This table collects calculated defect formation energy and gap between filled and empty levels for 8 selenium vacancies, obtained with PBE+D3(BJ) in GPAW.

\begin{tabular}{lrrrr}
\hline
crystal & crystal structure & defect & defect formation energy (eV) & gap between filled and empty levels (eV) \\
\hline
Sb2Se3 & Pnma & Se vacancy (2-fold site), cell of 39 atoms & 1.25 & 0.33 \\
InSb3Se6 & R3m & Se vacancy (site 5 of 6), cell of 29 atoms & 1.62 & 0.18 \\
Ga2In2Se3S & P3m1 & Se vacancy (site 2 of 3), +1\% biaxial strain in the (0001) plane, cell of 31 atoms & 3.05 & 0.15 \\
Mo4Se3S5 & P3m1 & Se vacancy (site 2 of 3), cell of 35 atoms & 2.75 & 0.00 \\
Sb2Te2Se & Cm & Se vacancy (site 2 of 3), cell of 29 atoms & 1.59 & 0.16 \\
InSe & P6\_3/mmc & Se vacancy, +1.5\% biaxial strain in the (0001) plane, cell of 31 atoms & 1.55 & 0.32 \\
Bi4Se3 & R-3m & Se vacancy (6-fold site), cell of 27 atoms & 2.19 & 0.03 \\
Mo4TeSe7 & P3m1 & Se vacancy (site 3 of 7), cell of 47 atoms & 3.28 & 0.03 \\
\hline
\end{tabular}

Where the defect formation energy is higher, the gap between filled and empty levels is usually smaller. Against this tendency, the Se vacancy in Ga2In2Se3S combines a higher defect formation energy than the Se vacancy in Bi4Se3 (3.05 eV against 2.19 eV) with a gap between filled and empty levels that is larger (0.15 eV against 0.03 eV).

Neutral defects are assumed throughout, and atoms are exchanged with the pure elements in computing their energies.